For 7 crystals that contain arsenic, the minimum direct gap and effective electron mass given here were computed with RPBE, using VASP. All structures were first relaxed with PBEsol, and the properties were then calculated on those geometries. Mean atomic masses are listed for reference. They follow from the formulas rather than from the calculations.

| crystal | structure | mean atomic mass (u) | minimum direct gap (eV) | electron mass (mₑ) |
|---|---|---|---|---|
| BaInAs | P3m1 | 109 | 0.83 | 0.44 |
| Al6Sb3AsP2 | Pmm2 | 55 | 0.94 | 0.28 |
| BaCa2As2 | Cmc2_1 | 73 | 0.96 | 0.36 |
| Ba10As5Br4Cl | R-3m | 105 | 1.19 | 0.44 |
| Al2AsP | R3m | 40 | 2.32 | 0.33 |
| Li6NbAsO8 | P2 | 21 | 3.46 | 1.50 |
| BaSrAs4O12 | P2/m | 40 | 3.65 | 0.48 |

At 3.65 eV, the minimum direct gap of BaSrAs4O12 is the largest listed, whereas that of BaInAs, at 0.83 eV, is the smallest. As a rule, though with exceptions, a crystal whose mean atomic mass is higher has a smaller minimum direct gap. Not every pair follows it, however. For Ba10As5Br4Cl the mean atomic mass is 105 u and for Al6Sb3AsP2 it is 55 u, so Ba10As5Br4Cl has the higher mean atomic mass, but its minimum direct gap of 1.19 eV is larger than the 0.94 eV found for Al6Sb3AsP2.